**Volume per atom, band gap and elastic constant C11: results for crystals that contain nitrogen**

Calculations with r2SCAN+rVV10 in VASP 6.6.1 gave volume per atom, band gap and elastic constant C11 for 10 crystals that contain nitrogen, as tabulated below.

```
crystal,structure,volume per atom (Å³),band gap (eV),C11 (GPa)
Au4BrN,P-43m,22.4,1.2,78.77
Ca3PN,Pm-3m,20.7,1.1,161.50
Ga3P2N,P3m1,17.1,0.0,184.27
Fe4N,Pm-3m,10.9,0.0,314.73
YN,rock salt,14.6,0.6,345.72
GaInN2,R-3m,11.0,1.1,375.16
ScN,rock salt,11.4,0.3,431.35
AlN,P-6m2,11.8,2.4,439.89
ScGaN2,R-3m,10.4,1.8,449.23
BN,P-6m2,8.8,4.9,933.60
```

Values of elastic constant C11 range from 78.77 GPa for Au4BrN to 933.60 GPa for BN. Crystals with a larger volume per atom mostly have a lower elastic constant C11. AlN and Fe4N do not fit this pattern. Volume per atom is larger for AlN (11.8 Å³ against 10.9 Å³), while its elastic constant C11 is higher (439.89 GPa against 314.73 GPa).